Crystals of four elements, calculated shear modulus and bulk modulus

This page collects calculated shear modulus and bulk modulus for 13 crystals of four elements. The calculations used PBEsol in GPAW 26.7.0.

```
crystal	structure	shear modulus (GPa)	bulk modulus (GPa)
BeFeNiSi	F-43m	118.76	243
YScAl2N4	P2/m	131.71	216
CaSbAsO6	P312	58.99	114
BeGeAsP	R3m	51.11	81
CdSiSbAs	I2_12_12_1	27.20	57
Mg2SiSnAs4	I-4	24.11	56
InCd2AgSe4	I-42m	15.00	54
CuBiPCl	Pmn2_1	19.19	46
Li4Mg4Bi3As	P-43m	25.54	37
Rb2LiInCl6	P4/mmm	11.43	22
CsRbNiF6	F-43m	9.29	19
CsKMnH6	F-43m	5.94	15
CsRbMnH6	F-43m	6.21	14
```

The highest bulk modulus in the table belongs to BeFeNiSi, at 243 GPa. The lowest belongs to CsRbMnH6, at 14 GPa. On the whole, the bulk modulus is higher in crystals whose shear modulus is higher. An example against the trend: Li4Mg4Bi3As has a shear modulus of 25.54 GPa, InCd2AgSe4 one of 15.00 GPa. The bulk modulus of Li4Mg4Bi3As is 37 GPa, which is lower than 54 GPa for InCd2AgSe4.

Calculations of this kind do not show whether all of these crystals can be made. Some of them exist only on paper.